Computed density, elastic constant C44, elastic constant C12 and elastic constant C11 for crystals of space group P-43m that contain phosphorus

Below are 6 crystals of space group P-43m that contain phosphorus. The columns give their density, elastic constant C44, elastic constant C12 and elastic constant C11. These values come from PBE+D3(BJ) calculations in CP2K.

| crystal | density (g/cm³) | C44 (GPa) | C12 (GPa) | C11 (GPa) |
|---|---|---|---|---|
| Al4AsP3 | 2.74 | 61 | 62.2 | 125.6 |
| Al4As3P | 3.40 | 56 | 56.5 | 114.7 |
| In4SbP3 | 5.00 | 35 | 45.2 | 79.8 |
| B4PN3 | 3.31 | 311 | 132.1 | 578.7 |
| Ga4As3P | 4.95 | 59 | 49.8 | 112.5 |
| Al4SbP3 | 3.02 | 54 | 57.6 | 114.0 |

The highest density belongs to In4SbP3, with 5.00 g/cm³. The lowest belongs to Al4AsP3, with 2.74 g/cm³. Crystals with a higher elastic constant C12 mostly have a lower density. This is a tendency, not a strict rule. B4PN3 and Al4AsP3 go against this tendency. B4PN3 has the higher elastic constant C12, 132.1 GPa against 62.2 GPa. Yet its density is higher, 3.31 g/cm³ against 2.74 g/cm³. Split the table by whether the crystals contain aluminium. The 3 that do have a mean density of 3.05 g/cm³. The rest have 4.42 g/cm³.